Change in volume per atom and distance to the site's neighbours of point defects in crystals that contain yttrium

Calculated with PET-OMat-S in UPET, the change in volume per atom and distance to the site's neighbours of 13 point defects in crystals that contain yttrium are listed here.

```
crystal,crystal structure,defect,change in volume (%),mean distance to neighbours (Å)
LiYSe2,R-3m,14.3% Zr,-1.9,2.751
YSc5N6,Pmmm,"Hf-doped, cell of 24 atoms",0.0,2.234
YAlO3,Pnma,4.17% P,4.4,2.231
YAl2InN4,P-42m,6.25% C,0.7,2.138
Y3Sc2InN6,P3m1,"Hf-doped, cell of 36 atoms",0.0,2.255
Y2ScInN4,I-4m2,"Pb-doped, cell of 32 atoms",1.3,2.464
YCo5,P6/mmm,10% Zn,1.8,2.472
Y4TeSe2,R-3m,25% P,-0.4,2.786
YPO4,I4_1/amd,"Ge-doped, cell of 36 atoms",2.5,1.760
YAuGe,P6_3mc,"Hf-doped, cell of 24 atoms",-1.5,3.191
YF3,Pnma,12.5% Ti,-2.3,2.157
YPb3,Cu3Au type,12.5% Ca,0.5,3.478
KYS2,R-3m,25% As,2.9,2.999
```

In these data, change in volume per atom does not follow distance to the site's neighbours in any clear way. Distance to the site's neighbours ranges from 1.760 Å for Ge-doped YPO4 to 3.478 Å for YPb3 with 12.5% Ca.